Table of gap between filled and empty levels and maximum atomic spin moment for point defects in crystals that contain lithium

The gap between filled and empty levels and maximum atomic spin moment of 10 point defects in crystals that contain lithium are given below. These values come from calculations with PBE0 in VASP. Before these calculations, all structures had been relaxed with r2SCAN.

```
crystal    crystal structure                            defect  gap between filled and empty levels (eV)  max. spin moment of an atom (μB)
Li2MnO3                 C2/m         P-doped, cell of 36 atoms                                     2.430                              3.07
LiSiBO4                  I-4        Sn-doped, cell of 35 atoms                                     2.030                              0.29
LiBr                wurtzite      Br vacancy, cell of 35 atoms                                     2.007                              0.01
LiCl               rock salt        Mg-doped, cell of 54 atoms                                     1.838                              0.20
Li2MnN2                P-3m1      Mn vacancy, cell of 44 atoms                                     1.063                              3.15
Li2TaNbO6                 R3        Zn-doped, cell of 40 atoms                                     0.000                              0.22
NaLi3S2                Fd-3m  F interstitial, cell of 25 atoms                                     0.000                              0.13
LiC                     Immm      Li vacancy, cell of 31 atoms                                     0.000                              0.10
LiBiO3                   R3c        Hf-doped, cell of 40 atoms                                     0.000                              0.22
Li5NCl2                 R-3m         C-doped, cell of 32 atoms                                     0.000                              0.37
```

We look for a trend between the maximum atomic spin moment and the gap between filled and empty levels. This table shows none.